Table of minimum direct gap and ionisation energy for films that contain arsenic

For 15 films that contain arsenic, we calculated the minimum direct gap and ionisation energy with RPBE, using GPAW. The results are collected in the table below. The relaxation of the structures was carried out with PBEsol, before the calculations reported here.

```
crystal,crystal structure,film,minimum direct gap (eV),ionisation energy (eV)
Cu2AsBr(11-20),P3m1,7.1 Å,0.53,3.893
AlGa3As2P2(010),Cm,3.9 Å,2.14,5.294
Al3BiAs2(100),I-4m2,8.3 Å,0.95,4.313
Ga4Sb2AsP(010),Cm,4.1 Å,1.71,4.803
AlInAsP(010),Cc,12.2 Å,1.68,5.118
Al5As2P3(010),Imm2,9.8 Å,1.26,5.538
K4ZnAs2(11-20),R-3m,14.2 Å,0.48,2.780
Mg2AsCl(11-20),R3m,8.7 Å,1.10,5.221
GaInAsN(11-20),P3m1,3.6 Å,1.44,5.029
AlAs(11-20),wurtzite,6.0 Å,1.39,5.242
CuAgAs2S2(100),Pmn2_1,5.7 Å,1.12,4.790
In2SbAs(11-20),P3m1,6.7 Å,1.14,4.890
InAs(10-10),wurtzite,7.4 Å,1.00,4.719
Al2SbAs(110),–,"9 Å, As at the surface",1.08,4.801
GaIn2As2P(010),Cm,4.2 Å,1.77,5.125
```

Of all entries, Al5As2P3(010) has the highest ionisation energy (5.538 eV), while K4ZnAs2(11-20) has the lowest (2.780 eV). As a rule, the ionisation energy tends to be higher where the minimum direct gap is larger.

An example that does not fit is Ga4Sb2AsP(010), whose minimum direct gap (1.71 eV) is larger than that of Mg2AsCl(11-20) (1.10 eV), although its ionisation energy (4.803 eV) is lower than that of Mg2AsCl(11-20) (5.221 eV). Comparing GaIn2As2P(010) with Al5As2P3(010) gives another case of this kind. The minimum direct gap is larger for GaIn2As2P(010), 1.77 eV against 1.26 eV for Al5As2P3(010), but the ionisation energy of GaIn2As2P(010), at 5.125 eV, is lower than the 5.538 eV found for Al5As2P3(010). If we take only the 5 crystals that contain phosphorus, the mean ionisation energy is 5.176 eV, compared with 4.568 eV for the remaining ones.